The table below collects the elastic constant C11 and mean nearest-neighbour distance of 10 crystals of space group P4/mmm that contain iridium, all of which were calculated at the PET-OMat-S level with UPET.

| crystal | C11 (GPa) | mean nearest-neighbour distance (Å) |
|---|---|---|
| Fe2NiIr | 174.09 | 2.5221 |
| Al4CoNiIr2 | 211.27 | 2.5524 |
| PtIrSi2 | 225.30 | 2.6361 |
| MnGa2Ir | 248.40 | 2.6440 |
| Al3RhIr2 | 323.81 | 2.6008 |
| Co2NiIr | 343.04 | 2.5146 |
| Co2IrRu | 347.06 | 2.5850 |
| CuIr2 | 350.34 | 2.4703 |
| AlIrMo2 | 441.37 | 2.7622 |
| NiIr3 | 547.35 | 2.6368 |

Fe2NiIr has the lowest elastic constant C11 in the table, 174.09 GPa, whereas that of NiIr3, 547.35 GPa, is the highest. Across the table, the elastic constant C11 and the mean nearest-neighbour distance appear largely unrelated.